### Crystals with the hcp structure and their calculated lattice parameter c, maximum zone-centre phonon frequency without LO shift and elastic constant C11

Listed below are the calculated lattice parameter c, maximum zone-centre phonon frequency without LO shift and elastic constant C11 of 6 crystals with the hcp structure. The calculations were done with PBEsol in the unnamed code.

| crystal | c (Å) | max. phonon at Γ, no LO shift (cm⁻¹) | C11 (GPa) |
|---|---|---|---|
| Pd | 4.5664 | 224 | 279.73 |
| Tc | 4.3585 | 147 | 531.38 |
| Co | 3.9696 | 267 | 417.79 |
| Ti | 4.5898 | 192 | 180.00 |
| Ru | 4.2508 | 265 | 632.91 |
| Fe | 3.8425 | 341 | 604.93 |

In most cases, a higher maximum zone-centre phonon frequency without LO shift goes together with a smaller lattice parameter c. A comparison of Pd with Tc runs against this tendency: Pd has a higher maximum zone-centre phonon frequency without LO shift (224 cm⁻¹ against 147 cm⁻¹), and yet its lattice parameter c, 4.5664 Å, is larger than the 4.3585 Å of Tc.